The table below lists the change in volume per atom and distance to the site's neighbours of 18 point defects in crystals that contain oxygen, as calculated with PET-OMat-S in UPET.

```
crystal     crystal structure                      defect  change in volume (%)  mean distance to neighbours (Å)
Sr2HfRuO6                I4/m                    16.7% Cl                 17.93                            2.668
Al2CO                    Ima2  As-doped, cell of 32 atoms                  5.24                            2.343
MgZnO2                   P3m1                    12.5% La                  4.93                            2.251
Mg3In2SiO8                 Cm   F-doped, cell of 28 atoms                  4.82                            1.946
CdO                 rock salt                    6.25% As                  4.29                            2.599
Mg4SiGeO8                P3m1  Li-doped, cell of 28 atoms                  2.78                            2.316
TaVO5                    Pnma  Mo-doped, cell of 28 atoms                  1.39                            1.771
HfSnO4                P-42_1m  In-doped, cell of 24 atoms                  1.35                            2.175
BiFeO3                    R3c  Te-doped, cell of 30 atoms                  1.17                            2.253
V2O5                     C2/c  Mo-doped, cell of 42 atoms                  0.91                            1.800
ZnGa2O4                spinel                     6.25% N                  0.72                            1.978
MgCdC2O6                  R-3   B-doped, cell of 40 atoms                  0.67                            1.382
LaTaO4                 Cmc2_1                     6.25% N                  0.49                            2.036
CuBiTeO                P4/nmm  Ni-doped, cell of 32 atoms                 −0.42                            2.720
ScBiTeO2                 I4mm  Ge-doped, cell of 25 atoms                 −1.59                            2.139
ZrSiO4                 I4_1/a   V-doped, cell of 24 atoms                 −2.61                            2.157
SiO2                       C2                    12.5% Ag                 −2.99                            1.984
LaB3O6                   C2/c  Hf-doped, cell of 40 atoms                 −3.34                            2.482
```

Ni-doped CuBiTeO stands at the upper end of the range, with a distance to the site's neighbours of 2.720 Å, and B-doped MgCdC2O6 at the lower end, with 1.382 Å. The table offers no clear connection between the change in volume per atom of a crystal and its distance to the site's neighbours.